Here are the mean nearest-neighbour distance and density I calculated for 9 crystals that contain niobium, using PET-OMAD-S as implemented in UPET 0.3.1.

| crystal | mean nearest-neighbour distance (Å) | density (g/cm³) |
|---|---|---|
| NbSi2 (Cmcm) | 2.5122 | 5.639 |
| NaLiNbSbS6 (R3) | 2.4800 | 2.984 |
| Ta2Nb3N5 (Amm2) | 2.2068 | 11.069 |
| TaNbCN (I-4m2) | 2.1913 | 11.609 |
| NbN (rock salt) | 2.1896 | 8.455 |
| HfNb2N3 (I4/mmm) | 2.1641 | 10.341 |
| NbVCN (R3m) | 2.0923 | 7.223 |
| TiNbB4 (P6/mmm) | 1.9736 | 5.837 |
| K3NbO8 (I-42m) | 1.8283 | 3.129 |

In this set of crystals, knowing the density tells you little about the mean nearest-neighbour distance. If you separate out the 5 crystals that contain nitrogen, their mean density is 9.739 g/cm³, against 4.397 g/cm³ for the remaining ones.